We ran rev-vdW-DF2 calculations in VASP on 6 crystals that contain sulfur, and what you see in the table are the resulting minimum optical phonon frequency, Debye temperature, Poisson's ratio and volume per atom.

| crystal | structure | min. optical phonon at Γ (cm⁻¹) | elastic Debye temperature (K) | Poisson's ratio | volume per atom (Å³) |
|---|---|---|---|---|---|
| AgAuS2 | C2/m | 45.9 | 161 | 0.35 | 20.30 |
| Cu2C2SN2O | Pm | 21.9 | 174 | 0.34 | 15.66 |
| Li2C2SN2O | Pm | 80.8 | 348 | 0.29 | 15.02 |
| RuS2 | Pa-3 | 173.9 | 603 | 0.22 | 14.88 |
| Ge2SeS | R-3m | -100.2 | 363 | 0.20 | 21.08 |
| Ge2SeS | P4/mmm | -126.3 | 367 | 0.19 | 21.20 |

- For minimum optical phonon frequency, the two ends are RuS2 at 173.9 cm⁻¹ and Ge2SeS (P4/mmm) at -126.3 cm⁻¹.
- A crystal with a higher minimum optical phonon frequency here usually has a smaller volume per atom, though it isn't a strict rule.
- Against the trend, AgAuS2 has a higher minimum optical phonon frequency than Cu2C2SN2O, 45.9 cm⁻¹ against 21.9 cm⁻¹, and a volume per atom that is larger, 20.30 Å³ against 15.66 Å³.

A quick word on the signs in this table. Negative phonon frequencies here represent imaginary frequencies, which tell us that the structure is not stable in the form we gave it.